The table lists gap between filled and empty levels and maximum atomic spin moment for 10 point defects in crystals that contain silicon, all calculated with HSE06@PBE in GPAW. The geometries used here come from an earlier relaxation with r2SCAN.

```json
[
  {"crystal": "SiC", "crystal structure": "Cm", "defect": "Sb-doped, cell of 32 atoms", "gap between filled and empty levels (eV)": 0.9, "max. spin moment of an atom (μB)": 0.1},
  {"crystal": "MgCdSiSnO6", "crystal structure": "R3", "defect": "Cd-on-Sn antisite, cell of 70 atoms", "gap between filled and empty levels (eV)": 1.1, "max. spin moment of an atom (μB)": 0.2},
  {"crystal": "Ge2SiN4", "crystal structure": "I-42d", "defect": "N interstitial, cell of 29 atoms", "gap between filled and empty levels (eV)": 1.6, "max. spin moment of an atom (μB)": 0.2},
  {"crystal": "Cd2SiGeO6", "crystal structure": "R3", "defect": "Cd-on-Ge antisite, cell of 40 atoms", "gap between filled and empty levels (eV)": 1.4, "max. spin moment of an atom (μB)": 0.2},
  {"crystal": "Si5GeN8", "crystal structure": "Pm", "defect": "N vacancy (site 2 of 8), cell of 27 atoms", "gap between filled and empty levels (eV)": 1.6, "max. spin moment of an atom (μB)": 0.2},
  {"crystal": "Si2Ge3SnN8", "crystal structure": "Pm", "defect": "6.25% C", "gap between filled and empty levels (eV)": 1.7, "max. spin moment of an atom (μB)": 0.2},
  {"crystal": "Mg2SiGeN4", "crystal structure": "P2_1", "defect": "Bi-doped, cell of 32 atoms", "gap between filled and empty levels (eV)": 1.0, "max. spin moment of an atom (μB)": 0.2},
  {"crystal": "SiGeN2O", "crystal structure": "P2_1", "defect": "25% As", "gap between filled and empty levels (eV)": 1.8, "max. spin moment of an atom (μB)": 0.3},
  {"crystal": "Zr3SiO8", "crystal structure": "P-43m", "defect": "Zr vacancy, cell of 47 atoms", "gap between filled and empty levels (eV)": 1.8, "max. spin moment of an atom (μB)": 0.4},
  {"crystal": "SnSiO4", "crystal structure": "C222_1", "defect": "Si vacancy, cell of 23 atoms", "gap between filled and empty levels (eV)": 2.4, "max. spin moment of an atom (μB)": 0.7}
]
```

Set side by side, gap between filled and empty levels and maximum atomic spin moment mostly move in the same direction, a larger gap between filled and empty levels going with a larger maximum atomic spin moment. Looking down the gap between filled and empty levels column, the values run from 0.9 eV for Sb-doped SiC to 2.4 eV for the Si vacancy in SnSiO4.